The table below collects the mean nearest-neighbour distance and surface energy for 16 films with (001) faces that contain nitrogen, computed with SevenNet-0 in SevenNet.

| crystal | crystal structure | film | mean nearest-neighbour distance (Å) | surface energy (J/m²) |
|---|---|---|---|---|
| GaN(001) | rock salt | 6.3 Å | 2.07 | 0.6 |
| GdN(001) | rock salt | 14.8 Å | 2.40 | 0.7 |
| Nb4CrN5(001) | I4/mmm | 11.0 Å | 2.13 | 0.8 |
| BaSiN2(001) | Cmce | 11.3 Å | 1.97 | 1.1 |
| ScN(001) | rock salt | 6.7 Å | 2.24 | 1.2 |
| Nb3N5(001) | Cmcm | 5.2 Å | 1.94 | 1.2 |
| Ta4N5(001) | I4/m | 8.6 Å | 2.07 | 1.3 |
| TiN(001) | rock salt | 12.6 Å | 2.08 | 1.4 |
| Ti6CN5(001) | Cmmm | 6.4 Å | 2.09 | 1.4 |
| Ti2N(001) | I4_1/amd | 11.0 Å | 2.03 | 1.9 |
| Zr3CN2(001) | Immm | 9.9 Å | 2.23 | 2.0 |
| Ti2CrN3(001) | Immm | 8.8 Å | 1.97 | 2.0 |
| Hf2NbN3(001) | Immm | 14.2 Å | 2.17 | 2.3 |
| Ti2NbCN2(001) | Immm | 18.3 Å | 2.11 | 2.4 |
| HfTiN2(001) | Pmmn | 6.2 Å | 2.10 | 2.5 |
| Hf3C2N(001) | Immm | 14.5 Å | 2.26 | 3.2 |

As for mean nearest-neighbour distance and surface energy, I can't see a clear link between them in these numbers. Of all the crystals here, GdN(001) gives the largest mean nearest-neighbour distance, 2.40 Å, and Nb3N5(001) the smallest mean nearest-neighbour distance, 1.94 Å.